We calculated the gap between filled and empty levels and change in volume per atom of 10 point defects in crystals that contain silicon with r2SCAN in VASP and list the results below.

```
crystal    crystal structure                      defect  gap between filled and empty levels (eV)  change in volume (%)
Ca2SiCO6                 R32  Mg-doped, cell of 40 atoms                                     4.518                  -3.2
Sc2Si2O7                C2/m  La-doped, cell of 33 atoms                                     5.090                   2.8
Si7Ge9                  P3m1  Sb-doped, cell of 48 atoms                                     0.000                   1.2
Si5SnC6                 P31m  Ge-doped, cell of 36 atoms                                     2.811                   0.8
MgGa2SiN4              I-42m  In-doped, cell of 40 atoms                                     3.096                   1.7
SiGe5N8                   Pm                      20% In                                     0.000                   6.7
Sr2SiCN4                C2/m   B-doped, cell of 32 atoms                                     0.580                  -0.1
Si                  P6_3/mmc   S-doped, cell of 36 atoms                                     0.054                  -0.1
Si6SnC7                  R3m                    16.7% Ga                                     0.000                   2.5
SiGe5                   P3m1   B-doped, cell of 36 atoms                                     0.000                  -2.3
```

Knowing the change in volume per atom of a crystal in this set says little about its gap between filled and empty levels. Splitting the table into the 3 crystals that contain germanium and the rest gives a mean gap between filled and empty levels of 0.000 eV for the first group and 2.307 eV for the second.